The following table presents the work function and density of states near the Fermi level of 7 films with (10-10) faces, as calculated with r2SCAN using the unnamed code. The atomic positions and cell shapes were taken from earlier relaxations carried out with PBEsol.

| crystal | crystal structure | film | work function (eV) | DOS within 0.2 eV of the Fermi level (states/eV per atom) |
|---|---|---|---|---|
| Ni3C(10-10) | R-3c | 3.9 Å | 4.868 | 1.0 |
| FeSn(10-10) | P6/mmm | 16.5 Å | 4.292 | 0.6 |
| Nb2N(10-10) | P-31m | 18.2 Å | 3.869 | 0.5 |
| ZrReSi(10-10) | P-62m | 12.0 Å | 4.003 | 0.5 |
| Ta2N(10-10) | P-31m | 18.2 Å | 4.156 | 0.5 |
| Ba2SrPt3Sb3(10-10) | R32 | 6.8 Å | 3.142 | 0.4 |
| ZrN(10-10) | NiAs type | 5.5 Å | 3.650 | 0.4 |

The work function and the density of states near the Fermi level vary largely in the same direction: a larger work function usually coincides with a higher density of states near the Fermi level. Among the crystals in the table, Ni3C(10-10) has the largest work function, at 4.868 eV, and Ba2SrPt3Sb3(10-10) has the smallest work function, at 3.142 eV.